Listed are 8 crystals of space group P4mm that contain oxygen together with their mean nearest-neighbour distance and density. The numbers come from calculations with PET-OMat-S, run in UPET 0.3.1. Keep in mind that the mean atomic mass is simply worked out from the formula and is not an output of the calculations.

```
crystal	mean nearest-neighbour distance (Å)	density (g/cm³)	mean atomic mass (u)
NbCoMo2O10	1.7701	4.092	35.98
TaBi2SbO10	1.9744	4.856	62.90
TiSbO3	1.9791	5.343	43.52
BaTiO3	2.0944	5.724	46.64
YbTiWO6	1.9941	7.052	55.64
YbZrWO6	2.0501	7.083	60.46
ZrSnPb2O6	2.1576	8.199	72.03
YbHfWO6	2.0443	8.302	70.15
```

The mean nearest-neighbour distance spans a range from 1.7701 Å for NbCoMo2O10 up to 2.1576 Å for ZrSnPb2O6, which mark the smallest and largest values in the set. The mean nearest-neighbour distance mostly follows the density. Crystals whose density is higher generally show a larger mean nearest-neighbour distance.

A case that breaks the pattern is YbHfWO6. Its density of 8.302 g/cm³ is higher than the 5.724 g/cm³ of BaTiO3, and yet its mean nearest-neighbour distance, at 2.0443 Å, is smaller than the 2.0944 Å of BaTiO3. Along the series YbTiWO6 1.9941 Å, YbZrWO6 2.0501 Å, YbHfWO6 2.0443 Å, only one element changes, moving down a group of the periodic table, but the mean nearest-neighbour distance neither rises nor falls all the way.